Calculated maximum shift of a host atom, outward shift of the neighbours and density of states near the Fermi level of point defects in crystals that contain platinum

Below are 9 point defects in crystals that contain platinum with their maximum shift of a host atom, outward shift of the neighbours and density of states near the Fermi level. The values come from calculations with PBEsol, run in the unnamed code.

```
crystal      crystal structure                                                                                        defect  max. shift of a host atom (Å)  mean outward shift of neighbours (Å)  DOS within 0.4 eV of the Fermi level (states/eV per atom)
PtTe2                CdI2 type                                                           Te-on-Pt antisite, cell of 27 atoms                          0.247                                   0.2                                                       0.43
Zr2PtIr3Si4              P-4m2                                                                  Zr vacancy, cell of 29 atoms                          0.103                                   0.0                                                       0.44
Fe2Ni3Pt3                 Pmm2                                                    Fe vacancy (site 2 of 2), cell of 31 atoms                          0.084                                   0.0                                                       0.90
Al3Pt2                   P-3m1  Pt-on-Al antisite (11-fold site), −0.8% biaxial strain in the (0001) plane, cell of 45 atoms                          0.234                                   0.0                                                       0.22
FeNi6Pt                 P4/mmm                                          Ni vacancy (next to 8 Ni and 4 Pt), cell of 31 atoms                          0.072                                   0.0                                                       1.18
MnPt7                    Fm-3m                                                                  Mn vacancy, cell of 31 atoms                          0.024                                   0.0                                                       1.11
Ta8Pt                   I4/mmm                                                   Ta vacancy (14-fold site), cell of 26 atoms                          0.158                                   0.0                                                       0.83
Co2PdPtSi4                  Pm                                    Co vacancy (next to 2 Co, 2 Pt and 6 Si), cell of 31 atoms                          0.183                                   0.0                                                       0.32
NaPt3B                  P6/mmm                                                   Na vacancy (14-fold site), cell of 29 atoms                          0.399                                   0.0                                                       0.30
```

The largest value of the maximum shift of a host atom is 0.399 Å, for the Na vacancy in NaPt3B. The smallest is 0.024 Å, for the Mn vacancy in MnPt7. Crystals with a larger maximum shift of a host atom mostly have a lower density of states near the Fermi level. The tendency does not hold for the Te-on-Pt antisite in PtTe2 and the Pt-on-Al antisite in Al3Pt2. The maximum shift of a host atom of the Te-on-Pt antisite in PtTe2 is larger (0.247 Å, against 0.234 Å for the Pt-on-Al antisite in Al3Pt2). Its density of states near the Fermi level is higher (0.43 states/eV per atom, against 0.22 states/eV per atom).